### Computed volume per atom, Fermi velocity and density for a set of crystals of two elements

For 12 crystals of two elements, the volume per atom, Fermi velocity and density were calculated with rev-vdW-DF2, using Quantum ESPRESSO. The results are given in the table below.

<table>
<tr><th>crystal</th><th>structure</th><th>volume per atom (Å³)</th><th>mean Fermi velocity (×10⁵ m/s)</th><th>density (g/cm³)</th></tr>
<tr><td>AsS</td><td>rock salt</td><td>19.19</td><td>11.642</td><td>4.6</td></tr>
<tr><td>GaSb</td><td>P4/nmm</td><td>23.73</td><td>8.551</td><td>6.7</td></tr>
<tr><td>HgI</td><td>CsCl type</td><td>30.54</td><td>8.508</td><td>8.9</td></tr>
<tr><td>GeTe</td><td>Cmcm</td><td>30.71</td><td>4.655</td><td>5.4</td></tr>
<tr><td>TiTe2</td><td>CdI2 type</td><td>26.66</td><td>4.178</td><td>6.3</td></tr>
<tr><td>TiSe2</td><td>CdI2 type</td><td>21.55</td><td>3.783</td><td>5.3</td></tr>
<tr><td>AsS</td><td>wurtzite</td><td>24.37</td><td>3.695</td><td>3.6</td></tr>
<tr><td>HgI</td><td>zinc blende</td><td>46.76</td><td>3.593</td><td>5.8</td></tr>
<tr><td>MoTe2</td><td>CdI2 type</td><td>25.70</td><td>3.259</td><td>7.6</td></tr>
<tr><td>TiS2</td><td>CdI2 type</td><td>18.82</td><td>2.884</td><td>3.3</td></tr>
<tr><td>FeS</td><td>NiAs type</td><td>12.08</td><td>2.711</td><td>6.0</td></tr>
<tr><td>HgCl2</td><td>fluorite</td><td>24.31</td><td>1.833</td><td>6.2</td></tr>
</table>

The highest Fermi velocity in the table belongs to AsS (rock salt) (11.642 ×10⁵ m/s), and the lowest belongs to HgCl2 (1.833 ×10⁵ m/s). Knowing the volume per atom of a crystal in this table says little about its Fermi velocity. The series TiS2 2.884 ×10⁵ m/s, TiSe2 3.783 ×10⁵ m/s, TiTe2 4.178 ×10⁵ m/s differs only in one element, taken further down the same group each time. Along it, the Fermi velocity increases steadily.